Listed below are 11 point defects in crystals that contain oxygen together with their distance to the site's neighbours and change in volume per atom. The values come from MACE-MPA-0 calculations performed in MACE.

| crystal | crystal structure | defect | mean distance to neighbours (Å) | change in volume (%) |
|---|---|---|---|---|
| WO3 | P4/nmm | N-doped, cell of 32 atoms | 1.77 | 0.831 |
| La2Ti2O7 | Cmc2_1 | 3.57% N | 1.78 | −0.236 |
| ScTaSi2O8 | I-4m2 | Sb-doped, cell of 36 atoms | 1.88 | 3.338 |
| Y2TaNbO8 | C2 | 6.25% N | 1.93 | 0.809 |
| MgZnAl4O8 | F-43m | Sn-doped, cell of 28 atoms | 2.10 | 3.732 |
| ZrHfO4 | I-4m2 | 25% F | 2.16 | 2.961 |
| LiTaO3 | R3c | Cd-doped, cell of 40 atoms | 2.20 | 2.035 |
| Al4CdO7 | C2/c | 12.5% Hg | 2.23 | 5.476 |
| SnO2 | rutile | 6.25% P | 2.35 | 5.724 |
| SmO | rock salt | 25% La | 2.49 | 2.712 |
| Mg4ZrSnO8 | P2/m | 25% Bi | 2.74 | 11.068 |

Taken as a whole, the entries with a larger change in volume per atom also show a larger distance to the site's neighbours in most cases. The trend does not hold for Sb-doped ScTaSi2O8 and Cd-doped LiTaO3. Although the change in volume per atom of Sb-doped ScTaSi2O8 is larger (3.338 % compared with 2.035 %), its distance to the site's neighbours of 1.88 Å is smaller than the 2.20 Å of Cd-doped LiTaO3. The largest distance to the site's neighbours in the table belongs to Mg4ZrSnO8 with 25% Bi (2.74 Å), and the smallest to N-doped WO3 (1.77 Å).